## Data for crystals of three elements: calculated minimum optical phonon frequency, shear modulus and transverse speed of sound

This table collects calculated minimum optical phonon frequency, shear modulus and transverse speed of sound for 9 crystals of three elements. The method throughout is PET-OMat-S, and the program is UPET.

| crystal | min. optical phonon at Γ (cm⁻¹) | shear modulus (GPa) | transverse speed of sound (km/s) |
|---|---|---|---|
| ZnGeN2 (R3m) | 122.25 | 78.1 | 3.68 |
| B2PN (P-4m2) | 399.25 | 195.3 | 7.87 |
| Cu2NCl (C2) | 81.13 | 9.3 | 1.37 |
| TiMoN2 (Cc) | 108.33 | 156.9 | 4.69 |
| MnZnF6 (Fm-3m) | -52.56 | 34.3 | 3.20 |
| NbZn2Ni9 (P4/mmm) | 99.91 | 79.2 | 2.98 |
| CrAlB3 (Cm) | 248.30 | 142.3 | 5.92 |
| B2SbAs (P-4m2) | 155.51 | 93.1 | 4.07 |
| AlCo2Rh (Immm) | 69.17 | 78.6 | 3.08 |

The transverse speed of sound and the minimum optical phonon frequency tend to go together here. Where the transverse speed of sound is higher, the minimum optical phonon frequency is mostly higher as well. One exception is MnZnF6. Its transverse speed of sound is higher than that of Cu2NCl (3.20 km/s against 1.37 km/s), yet its minimum optical phonon frequency is lower (-52.56 cm⁻¹ against 81.13 cm⁻¹). Averaged over the 3 crystals that contain boron, the minimum optical phonon frequency is 267.69 cm⁻¹, compared with 71.37 cm⁻¹ for the rest. Among these crystals the minimum optical phonon frequency is highest for B2PN and lowest for MnZnF6, with values of 399.25 cm⁻¹ and -52.56 cm⁻¹. When checking the phonon frequencies below, look first for negative entries. Each of them marks an imaginary frequency, which means the structure is not stable in the form listed.